The table below lists the Fermi velocity, density of states near the Fermi level, mean nearest-neighbour distance and density of 11 crystals of the Cu3Au type, calculated with MS-B86bl in VASP 6.6.1.

```
crystal	mean Fermi velocity (×10⁵ m/s)	DOS within 0.2 eV of the Fermi level (states/eV per atom)	mean nearest-neighbour distance (Å)	density (g/cm³)
Al3Pt	6.802	0.435	2.77	7.6
TiIr3	4.836	0.661	2.71	18.4
PtRu3	6.282	0.939	2.69	15.0
VRu3	4.496	1.133	2.67	10.9
Fe3Pt	3.137	1.037	2.63	11.7
Co3Pt	4.230	0.695	2.58	12.6
NbFe3	3.842	0.655	2.58	8.9
TaFe3	3.704	0.624	2.58	11.9
Fe3Mo	4.061	0.663	2.54	9.4
VMn3	3.586	1.371	2.51	8.0
VCo3	3.201	0.588	2.46	9.0
```

At one end of the mean nearest-neighbour distance range stands Al3Pt with 2.77 Å. At the other end stands VCo3 with 2.46 Å. In general, the larger the mean nearest-neighbour distance, the higher the Fermi velocity, although the trend is not strict. An exception: Fe3Pt has a larger mean nearest-neighbour distance than Fe3Mo (2.63 Å and 2.54 Å), but the Fermi velocity of Fe3Pt, 3.137 ×10⁵ m/s, is lower than that of Fe3Mo, 4.061 ×10⁵ m/s.